## Crystals of space group Fm-3m and their calculated net spin moments per atom

For 9 crystals of space group Fm-3m, the table gives the net spin moments per atom. These are calculated values, obtained with r2SCAN in VASP. Before these calculations, the structures were relaxed with a different method, PBE. Note the difference in origin: the mean atomic mass follows from the formula, while the other values were calculated.

| crystal | net moment per atom (μB) | mean atomic mass (u) |
|---|---|---|
| Ba2CaOsO6 | 0.200 | 60.10 |
| La2MnFeO6 | 0.701 | 48.46 |
| Y2MnFeO6 | 0.700 | 38.46 |
| Sc2MnFeO6 | 0.707 | 29.67 |
| RbIn2MoF6 | 0.300 | 52.50 |
| CaLaFe2O6 | 0.798 | 38.67 |
| Ba2ZnOsO6 | 0.200 | 62.63 |
| Rb2CrAgF6 | 0.299 | 44.48 |
| K2ReI6 | 0.333 | 113.98 |

Consider the series Sc2MnFeO6 0.707 μB, Y2MnFeO6 0.700 μB, La2MnFeO6 0.701 μB. One element moves down its group, yet the net spin moment per atom does not change in a single direction. Crystals with a larger net spin moment per atom mostly have a lower mean atomic mass. K2ReI6 and Ba2CaOsO6 go against this. Although K2ReI6 has the larger net spin moment per atom of the two (0.333 μB and 0.200 μB), its mean atomic mass of 113.98 u is higher than the 60.10 u of Ba2CaOsO6. The 4 crystals that contain iron have a mean net spin moment per atom of 0.726 μB, the others one of 0.266 μB.

Some of these crystals exist only on paper, and calculations like these do not show which of them can be made.